### Crystals of space group I4/mmm that contain silver compared by c-axis Drude plasma energy and density

Below are c-axis Drude plasma energy and density for 15 crystals of space group I4/mmm that contain silver. All values come from PBEsol calculations run in the unnamed code.

| crystal | c-axis Drude plasma energy (eV) | density (g/cm³) |
|---|---|---|
| AgPt2 | 4.51 | 17.790 |
| AgW2 | 4.92 | 16.559 |
| Ta2AgRu | 5.58 | 14.811 |
| Ag3Pt | 6.69 | 13.353 |
| Ag3Au | 8.56 | 12.933 |
| Ag3Pd | 7.64 | 11.126 |
| CuAg3 | 9.08 | 10.436 |
| Ag3Sn | 6.23 | 10.091 |
| InCuAg2 | 8.61 | 9.967 |
| Cu2Ag | 8.49 | 9.879 |
| AgSn3 | 7.82 | 8.063 |
| ScAg2 | 4.12 | 8.015 |
| BaAg2As2 | 3.50 | 7.409 |
| Ti2Ag | 4.55 | 6.789 |
| Al4Ag | 7.54 | 4.426 |

Across these crystals, the c-axis Drude plasma energy varies without a clear dependence on the density. The density hardly separates Ag3Sn (10.091 g/cm³) from InCuAg2 (9.967 g/cm³), while the c-axis Drude plasma energy does, with 6.23 eV against 8.61 eV. A mean c-axis Drude plasma energy of 8.73 eV holds for the 3 crystals that contain copper. The rest average 5.97 eV.